Listed below are the minimum optical phonon frequency and lattice parameter a of 6 crystals of the Cu3Au type, each computed at the MACE-MPA-0 level with MACE 0.3.16.

| crystal | min. optical phonon at Γ (cm⁻¹) | a (Å) |
|---|---|---|
| NiAg3 | 101 | 4.023 |
| Ni3Si | 166 | 3.506 |
| MgSn3 | 31 | 4.705 |
| ScIn3 | 83 | 4.536 |
| YPt3 | 94 | 4.142 |
| ScPt3 | 110 | 4.021 |

Among these crystals, the lattice parameter a reached its maximum of 4.705 Å for MgSn3 and its minimum of 3.506 Å for Ni3Si. For every pair of crystals, the one with the larger value of lattice parameter a had the smaller value of minimum optical phonon frequency, so one ranking was the inverse of the other.